The table below collects the calculated work function and density of states near the Fermi level of 6 films that contain platinum, obtained with PBEsol in SIESTA 5.4.2. Prior to the calculations, LDA was used to relax the crystal structures.

| crystal | crystal structure | film | work function (eV) | DOS within 0.2 eV of the Fermi level (states/eV per atom) |
|---|---|---|---|---|
| Ni2PdPtSi2(11-20) | P3m1 | 3.9 Å | 4.571 | 0.696 |
| Ni3CuPt2(001) | P2/m | 12.5 Å | 5.365 | 1.841 |
| Cu3Pt(100) | P2/m | 4.2 Å | 5.188 | 0.671 |
| CaHfPt2(010) | Amm2 | 8.5 Å | 3.141 | 0.618 |
| CoPt(11-20) | R-3m | 6.6 Å | 4.693 | 1.251 |
| NiPt(11-20) | R-3m | 8.0 Å | 4.747 | 1.651 |

Between CaHfPt2(010) and Ni3CuPt2(001) lies the full spread in work function, from 3.141 eV to 5.365 eV. Where the work function is larger, the density of states near the Fermi level is usually higher too. An exception appears with Cu3Pt(100) and CoPt(11-20). Although Cu3Pt(100) has the larger work function (5.188 eV against 4.693 eV), its density of states near the Fermi level of 0.671 states/eV per atom is lower than the 1.251 states/eV per atom of CoPt(11-20).